The table below lists the net spin moment per atom and density of states near the Fermi level of 9 crystals that contain sodium, calculated with PBEsol in VASP 6.6.1. Before these calculations, all structures had been relaxed with PBE. Not every crystal here has necessarily been made. Calculations like these cannot tell which ones can be, and some exist only on paper.

```json
[
  {"crystal": "Na2CrFeF6", "structure": "C2/m", "net moment per atom (μB)": 0.75, "DOS within 0.2 eV of the Fermi level (states/eV per atom)": 0.69},
  {"crystal": "NaLiMn2Se4", "structure": "Pm", "net moment per atom (μB)": 1.00, "DOS within 0.2 eV of the Fermi level (states/eV per atom)": 0.42},
  {"crystal": "NaCrWS4", "structure": "P2/m", "net moment per atom (μB)": 0.24, "DOS within 0.2 eV of the Fermi level (states/eV per atom)": 0.29},
  {"crystal": "NaLiMn2Te4", "structure": "Pm", "net moment per atom (μB)": 1.01, "DOS within 0.2 eV of the Fermi level (states/eV per atom)": 0.46},
  {"crystal": "NaLiMn2S4", "structure": "Pm", "net moment per atom (μB)": 1.00, "DOS within 0.2 eV of the Fermi level (states/eV per atom)": 0.54},
  {"crystal": "Na2Ti2Sb2O", "structure": "I4/mmm", "net moment per atom (μB)": 0.00, "DOS within 0.2 eV of the Fermi level (states/eV per atom)": 0.58},
  {"crystal": "NaFe2As2", "structure": "I4/mmm", "net moment per atom (μB)": 0.51, "DOS within 0.2 eV of the Fermi level (states/eV per atom)": 0.78},
  {"crystal": "NaNbCrS4", "structure": "P2/m", "net moment per atom (μB)": 0.35, "DOS within 0.2 eV of the Fermi level (states/eV per atom)": 0.26},
  {"crystal": "Na2NiO6", "structure": "R-3", "net moment per atom (μB)": 0.12, "DOS within 0.2 eV of the Fermi level (states/eV per atom)": 0.47}
]
```

NaLiMn2Te4 has the largest net spin moment per atom in the table, at 1.01 μB, and Na2Ti2Sb2O the smallest, at 0.00 μB. No clear link between the net spin moment per atom and the density of states near the Fermi level shows up in these results. Splitting the table helps here: 3 crystals contain manganese, with a mean net spin moment per atom of 1.00 μB, against 0.33 μB for the others.